### Work function, surface energy and density of states near the Fermi level of films that contain indium from calculation

For 17 films that contain indium, the following table gives the work function, surface energy and density of states near the Fermi level. These values come from calculations with LDA, carried out in VASP.

| crystal | crystal structure | film | work function (eV) | surface energy (J/m²) | DOS within 0.2 eV of the Fermi level (states/eV per atom) |
|---|---|---|---|---|---|
| Ti2InAg(110) | P4mm | 7.0 Å | 4.4 | 1.498 | 1.5 |
| In2CoNi(110) | P4/mmm | 4.3 Å | 4.6 | 1.335 | 1.2 |
| InCoCuAu(110) | F-43m | 6.4 Å | 5.0 | 1.443 | 1.0 |
| InPd3(111) | Cu3Au type | 4.5 Å | 5.2 | 1.561 | 0.9 |
| InNi4Sb(11-20) | P-6m2 | 6.3 Å | 4.9 | 1.413 | 0.8 |
| InNi(10-10) | P6/mmm | 5.9 Å | 4.5 | 1.599 | 0.7 |
| InIrBi(110) | half-Heusler | 6.8 Å | 4.6 | 0.969 | 0.6 |
| InPt2As(100) | Pmn2_1 | 3.7 Å | 4.6 | 1.021 | 0.6 |
| In3Ni2(0001) | P-3m1 | 5.2 Å | 4.6 | 1.242 | 0.6 |
| InNiCu(11-20) | P3m1 | 6.3 Å | 4.8 | 1.352 | 0.5 |
| InSb(010) | Pmmn | 17.5 Å | 4.4 | 0.475 | 0.5 |
| InPd2As(100) | Pmn2_1 | 5.3 Å | 4.7 | 1.282 | 0.4 |
| InAu3(100) | Pmmn | 9.4 Å | 5.2 | 0.978 | 0.4 |
| GaInTe2(11-20) | R-3m | 6.3 Å | 4.6 | 0.494 | 0.3 |
| MgAl2InSi2(100) | Pmn2_1 | 6.0 Å | 4.3 | 0.836 | 0.3 |
| LiInO(110) | P4/mmm | 6.2 Å | 4.1 | 0.648 | 0.2 |
| AlInSbN(11-20) | R3m | 5.8 Å | 4.9 | 0.591 | 0.2 |

If we order the crystals by density of states near the Fermi level, we see that those with a higher density of states near the Fermi level mostly also have a higher surface energy, though not in every case. A counterexample is provided by In2CoNi(110), whose density of states near the Fermi level of 1.2 states/eV per atom is higher than the 0.7 states/eV per atom of InNi(10-10), while its surface energy (1.335 J/m²) is nevertheless lower than the 1.599 J/m² of InNi(10-10).